## Densities of states near the Fermi level for a set of crystals of three elements

For 9 crystals of three elements, densities of states near the Fermi level were calculated with LDA using FLEUR. The results are given below. The geometries were taken from a previous relaxation with PBE+D3(BJ). The mean atomic mass follows directly from the composition and is not a calculation result.

| crystal | structure | DOS within 0.2 eV of the Fermi level (states/eV per atom) | mean atomic mass (u) |
|---|---|---|---|
| In2CuBi2 | I4mm | 0.51 | 142.2 |
| NaInI4 | P3m1 | 0.51 | 107.6 |
| GaSbI | P-3m1 | 0.40 | 106.1 |
| Ta2PdS6 | C2/m | 0.15 | 73.4 |
| TaWSe4 | P-6m2 | 0.44 | 113.4 |
| Sc2Bi2Te3 | R-3m | 1.05 | 127.2 |
| Nb2CS2 | R-3m | 0.29 | 52.4 |
| ReTeS | P-6m2 | 0.88 | 115.3 |
| Cd2Au2O5 | P-3m1 | 0.58 | 77.6 |

A higher mean atomic mass mostly goes with a higher density of states near the Fermi level in this table. TaWSe4 and Cd2Au2O5 do not follow this tendency. TaWSe4 has the higher mean atomic mass (113.4 u against 77.6 u), but its density of states near the Fermi level is lower (0.44 states/eV per atom against 0.58 states/eV per atom).